**Calculated density and volume per atom: crystals of space group P1 that contain sulfur**

Calculated density and volume per atom are given here for 16 crystals of space group P1 that contain sulfur. The method is PBE, and the program is VASP. The mean atomic mass is not a calculated result. It follows from the formula.

| crystal | density (g/cm³) | mean atomic mass (u) | volume per atom (Å³) |
|---|---|---|---|
| ZnBe2SO3 | 2.8 | 23.35 | 13.9 |
| Mg3S2 | 2.3 | 27.41 | 19.9 |
| Mg5ZnS6 | 3.0 | 31.61 | 17.7 |
| S | 1.6 | 32.06 | 33.5 |
| Mg3Cd2S5 | 4.0 | 45.80 | 19.2 |
| MgCd2S3 | 3.8 | 57.55 | 25.1 |
| ZrS | 5.4 | 61.64 | 19.0 |
| ZnCd2S3 | 4.4 | 64.40 | 24.1 |
| Cu2PbS4 | 4.9 | 66.08 | 22.5 |
| W4HS8 | 6.3 | 76.37 | 20.2 |
| WS2 | 6.5 | 82.65 | 21.0 |
| Cd2S | 5.3 | 85.63 | 26.8 |
| In2S | 5.1 | 87.23 | 28.2 |
| Sn4Se3S | 5.6 | 92.98 | 27.6 |
| SnPb2S3 | 6.5 | 104.88 | 26.8 |
| SnPb3S4 | 6.7 | 108.57 | 26.7 |

The table shows a tendency. As the density grows, the mean atomic mass mostly grows as well. Compare W4HS8 with In2S. The density of W4HS8 is higher: 6.3 g/cm³ against 5.1 g/cm³. The mean atomic mass of W4HS8 is lower: 76.37 u against 87.23 u. In2S has heavier atoms than W4HS8. Its density is nevertheless lower. The extra room per atom accounts for this, with 28.2 Å³ for In2S and 20.2 Å³ for W4HS8. Mass per atom divided by volume per atom gives the density. Of the crystals in the table, SnPb3S4 has the highest density, at 6.7 g/cm³. The lowest density belongs to S, at 1.6 g/cm³.